For 8 crystals of space group Cm that contain tellurium I computed the band gaps using MS2 as implemented in GPAW 26.7.0. The values are collected below. The crystal structures were relaxed beforehand with PBEsol, not with the method used here. The mean atomic mass is not a result of the calculations. It follows directly from the formula.

```
crystal      mean atomic mass (u)  band gap (eV)
Sn2Pb3Te4Se                 144.8            0.2
Ge3SnTe4                    105.9            0.2
Cd10TeSe8S                   95.8            0.7
CsRbTeSe4                    94.6            1.2
Zn3Sn2Te4Se                 102.3            0.2
Zn10TeSe8S                   72.3            1.3
Al2GaAu3Te6                 123.3            0.0
Zn4Te3S                      84.5            0.9
```

In this set the band gap is smallest for Al2GaAu3Te6 (0.0 eV) and largest for Zn10TeSe8S (1.3 eV). As a rule, a higher mean atomic mass goes with a smaller band gap in this table.

Compare Sn2Pb3Te4Se with Al2GaAu3Te6: the first has the higher mean atomic mass (144.8 u against 123.3 u) and still the larger band gap (0.2 eV against 0.0 eV). The 3 crystals that contain tin have a mean band gap of 0.2 eV, the others one of 0.8 eV.